This table gives calculated values of the band gap, formation energy, transverse speed of sound and longitudinal speed of sound for 20 crystals that contain sulfur, with every calculation done in VASP at the r2SCAN level.

```json
[
  {"crystal": "HgS", "structure": "zinc blende", "band gap (eV)": 0.00, "formation energy (eV/atom)": -0.1949, "transverse speed of sound (km/s)": 1.397, "longitudinal speed of sound (km/s)": 3.2},
  {"crystal": "InS", "structure": "rock salt", "band gap (eV)": 0.00, "formation energy (eV/atom)": -0.5378, "transverse speed of sound (km/s)": 1.427, "longitudinal speed of sound (km/s)": 3.9},
  {"crystal": "TlAgS2", "structure": "I-42d", "band gap (eV)": 0.00, "formation energy (eV/atom)": -0.2282, "transverse speed of sound (km/s)": 1.465, "longitudinal speed of sound (km/s)": 3.4},
  {"crystal": "CsGaS2", "structure": "C2/c", "band gap (eV)": 3.76, "formation energy (eV/atom)": -1.2573, "transverse speed of sound (km/s)": 1.523, "longitudinal speed of sound (km/s)": 2.8},
  {"crystal": "Cs2AlGaS4", "structure": "C2", "band gap (eV)": 3.80, "formation energy (eV/atom)": -1.4118, "transverse speed of sound (km/s)": 1.604, "longitudinal speed of sound (km/s)": 2.9},
  {"crystal": "CdHgS2", "structure": "P-4m2", "band gap (eV)": 0.61, "formation energy (eV/atom)": -0.4915, "transverse speed of sound (km/s)": 1.611, "longitudinal speed of sound (km/s)": 3.6},
  {"crystal": "Cd6Se5S", "structure": "R3", "band gap (eV)": 1.15, "formation energy (eV/atom)": -0.7579, "transverse speed of sound (km/s)": 1.679, "longitudinal speed of sound (km/s)": 3.7},
  {"crystal": "Pt4Se3S", "structure": "Pm-3m", "band gap (eV)": 0.00, "formation energy (eV/atom)": -0.0461, "transverse speed of sound (km/s)": 1.775, "longitudinal speed of sound (km/s)": 4.0},
  {"crystal": "PdPt3S4", "structure": "Fmmm", "band gap (eV)": 0.37, "formation energy (eV/atom)": -0.5290, "transverse speed of sound (km/s)": 1.873, "longitudinal speed of sound (km/s)": 4.4},
  {"crystal": "CdS", "structure": "wurtzite", "band gap (eV)": 1.62, "formation energy (eV/atom)": -0.7982, "transverse speed of sound (km/s)": 1.902, "longitudinal speed of sound (km/s)": 4.2},
  {"crystal": "Sn4TeSe2S", "structure": "Pmmm", "band gap (eV)": 0.00, "formation energy (eV/atom)": -0.3466, "transverse speed of sound (km/s)": 1.973, "longitudinal speed of sound (km/s)": 3.8},
  {"crystal": "Pb2SeS", "structure": "C2/m", "band gap (eV)": 0.69, "formation energy (eV/atom)": -0.6738, "transverse speed of sound (km/s)": 1.978, "longitudinal speed of sound (km/s)": 3.5},
  {"crystal": "InCuSeS", "structure": "Pmm2", "band gap (eV)": 0.23, "formation energy (eV/atom)": -0.5974, "transverse speed of sound (km/s)": 2.181, "longitudinal speed of sound (km/s)": 4.4},
  {"crystal": "Cu2HgSiS4", "structure": "I-42m", "band gap (eV)": 0.70, "formation energy (eV/atom)": -0.5012, "transverse speed of sound (km/s)": 2.425, "longitudinal speed of sound (km/s)": 4.8},
  {"crystal": "Ba2AlOsS6", "structure": "Fm-3m", "band gap (eV)": 0.00, "formation energy (eV/atom)": -1.1477, "transverse speed of sound (km/s)": 2.609, "longitudinal speed of sound (km/s)": 5.0},
  {"crystal": "Mg2InCuS4", "structure": "I-42m", "band gap (eV)": 1.56, "formation energy (eV/atom)": -1.1393, "transverse speed of sound (km/s)": 2.624, "longitudinal speed of sound (km/s)": 5.4},
  {"crystal": "SiS2", "structure": "I-42d", "band gap (eV)": 3.55, "formation energy (eV/atom)": -0.7554, "transverse speed of sound (km/s)": 3.109, "longitudinal speed of sound (km/s)": 5.1},
  {"crystal": "YS", "structure": "rock salt", "band gap (eV)": 0.00, "formation energy (eV/atom)": -2.2821, "transverse speed of sound (km/s)": 3.224, "longitudinal speed of sound (km/s)": 5.9},
  {"crystal": "TaS4", "structure": "P4/mcc", "band gap (eV)": 0.00, "formation energy (eV/atom)": -0.6343, "transverse speed of sound (km/s)": 3.265, "longitudinal speed of sound (km/s)": 5.4},
  {"crystal": "TiS2", "structure": "Fd-3m", "band gap (eV)": 0.00, "formation energy (eV/atom)": -1.4998, "transverse speed of sound (km/s)": 3.286, "longitudinal speed of sound (km/s)": 5.6}
]
```

The transverse speed of sound and the longitudinal speed of sound appear to be linked, since a higher transverse speed of sound generally comes with a higher longitudinal speed of sound in this set. Not all crystals fit this pattern, as the case of Pb2SeS and InS shows: the transverse speed of sound of Pb2SeS is higher (1.978 km/s against 1.427 km/s), while its longitudinal speed of sound is lower (3.5 km/s against 3.9 km/s).

The crystals CsGaS2 and HgS break the pattern as well, since CsGaS2 combines the higher transverse speed of sound of the two (1.523 km/s vs. 1.397 km/s) with a lower longitudinal speed of sound (2.8 km/s vs. 3.2 km/s). Of all the crystals in the table, YS has the highest longitudinal speed of sound at 5.9 km/s, while CsGaS2 has the lowest longitudinal speed of sound at 2.8 km/s.